We begin with a table of 8 crystals that contain boron and their mean nearest-neighbour distance and formation energy. The values come from calculations with OFR2, carried out in VASP. We should keep in mind that the mean atomic mass is taken from the formula. It is not a calculated result.

```
crystal           mean atomic mass (u)  mean nearest-neighbour distance (Å)  formation energy (eV/atom)
Cd3BN3 (P4/mmm)                   55.7                                 1.90                        0.05
B2AsN (Pmn2_1)                    27.6                                 1.71                       −0.05
Zn3BN3 (P4/mmm)                   35.6                                 1.75                       −0.12
In3BP2N2 (P-4m2)                  55.7                                 2.13                       −0.06
Al3BP2N2 (P-4m2)                  22.7                                 1.96                       −0.84
Mg3BN3 (P4/mmm)                   18.0                                 1.76                       −0.94
Ga3BP2N2 (P-4m2)                  38.7                                 1.99                       −0.39
B2PN (Pmn2_1)                     16.7                                 1.69                       −0.41
```

Crystals with a higher mean atomic mass tend to have a larger mean nearest-neighbour distance as well. An exception is B2AsN. Its mean atomic mass (27.6 u) is higher than that of Mg3BN3 (18.0 u), while its mean nearest-neighbour distance (1.71 Å) is smaller than that of Mg3BN3 (1.76 Å). Zn3BN3 and Al3BP2N2 also go against the tendency. Zn3BN3 has the higher mean atomic mass of the two, 35.6 u compared with 22.7 u, but its mean nearest-neighbour distance of 1.75 Å is smaller than the 1.96 Å of Al3BP2N2.